## Crystals of space group R-3m compared by density and minimum direct gap

For 7 crystals of space group R-3m, the density and minimum direct gap below were calculated with vdW-DF-C09 in SIESTA. The mean atomic mass is not a calculated result. It follows from the formula.

| crystal | mean atomic mass (u) | density (g/cm³) | minimum direct gap (eV) |
|---|---|---|---|
| NaScO2 | 25.0 | 3.569 | 4.72 |
| KScO2 | 29.0 | 3.582 | 4.11 |
| BaHgO2 | 92.5 | 6.752 | 2.96 |
| KYS2 | 48.0 | 3.186 | 2.82 |
| ZrS2 | 51.8 | 3.915 | 1.35 |
| LiBiSe2 | 93.5 | 6.544 | 0.97 |
| GeBi2Te4 | 143.0 | 7.381 | 0.51 |

The minimum direct gap ranges from 0.51 eV for GeBi2Te4 to 4.72 eV for NaScO2. Where the mean atomic mass is higher, the minimum direct gap tends to be smaller. An exception: BaHgO2 has a higher mean atomic mass than KYS2 (92.5 u against 48.0 u), and still its minimum direct gap of 2.96 eV is larger than that of KYS2, 2.82 eV. The mean atomic mass of BaHgO2, 92.5 u, is close to that of LiBiSe2, 93.5 u. The minimum direct gap is not: 2.96 eV for BaHgO2, 0.97 eV for LiBiSe2.